**Crystals of two elements: volume per atom and density**

The following table reports calculated volume per atom and density for 15 crystals of two elements. The calculations were made with PET-MAD-S 1.6+D3(BJ), and UPET was used throughout. Unlike the other columns, the mean atomic mass requires no calculation, being fixed by the formula.

```
crystal     structure  mean atomic mass (u)  volume per atom (Å³)  density (g/cm³)
CsI         rock salt                129.91                56.749              3.8
Rb2Se    antifluorite                 83.30                42.141              3.3
CaI2        CdI2 type                 97.96                40.110              4.1
BiSb              R3m                165.37                33.254              8.3
In2Se3           P6_1                 93.31                28.697              5.4
Ba2S3          I4_1md                 74.17                28.681              4.3
Bi2Se3           Pnma                130.97                28.373              7.7
MgBr2       CdI2 type                 61.37                26.201              3.9
MgCl2            Pmma                 31.74                22.645              2.3
SnO2           P6_222                 50.24                22.366              3.7
SiO2            Fd-3m                 20.03                16.835              2.0
HfC       zinc blende                 95.25                15.709             10.1
AsF5         P6_3/mmc                 28.32                13.866              3.4
V2O5           P2_1/m                 25.98                11.200              3.9
CO2          P4_12_12                 14.67                 7.398              3.3
```

Taken as a whole, the table shows a higher mean atomic mass for crystals whose volume per atom is larger. Compare Rb2Se and Bi2Se3: the volume per atom is larger for Rb2Se (42.141 Å³ against 28.373 Å³), whereas the mean atomic mass of Rb2Se is lower (83.30 u against 130.97 u). This does not follow the tendency. The largest volume per atom in the table belongs to CsI (56.749 Å³). The smallest is that of CO2 (7.398 Å³).